### Calculated Poisson's ratio, longitudinal speed of sound and Debye temperature for crystals that contain iridium

For each of 6 crystals that contain iridium, the table gives the Poisson's ratio, longitudinal speed of sound and Debye temperature as calculated with PBEsol in the unnamed code.

```
crystal          structure  Poisson's ratio  longitudinal speed of sound (km/s)  elastic Debye temperature (K)
Al4NiIr2Ru            Pmmm           0.2659                                 6.1                         482.47
CoNi2IrSi8            R-3m           0.3350                                 6.5                         456.98
IrGeP               Pmn2_1           0.2347                                 5.8                         447.21
TiAlIrRu              P4mm           0.2924                                 6.0                         446.41
PtIr3           Cu3Au type           0.2745                                 5.2                         399.45
Zr3Mn3Ir3Si2Ge        Imm2           0.3369                                 5.5                         376.45
```

Values of longitudinal speed of sound range from 5.2 km/s for PtIr3 to 6.5 km/s for CoNi2IrSi8. On the whole, the longitudinal speed of sound rises with the Debye temperature. Al4NiIr2Ru and CoNi2IrSi8 run against this: Al4NiIr2Ru has the higher Debye temperature (482.47 K against 456.98 K), yet its longitudinal speed of sound is lower, 6.1 km/s against 6.5 km/s.

Calculations of this kind do not show whether all of these crystals can be made, and some exist only on paper.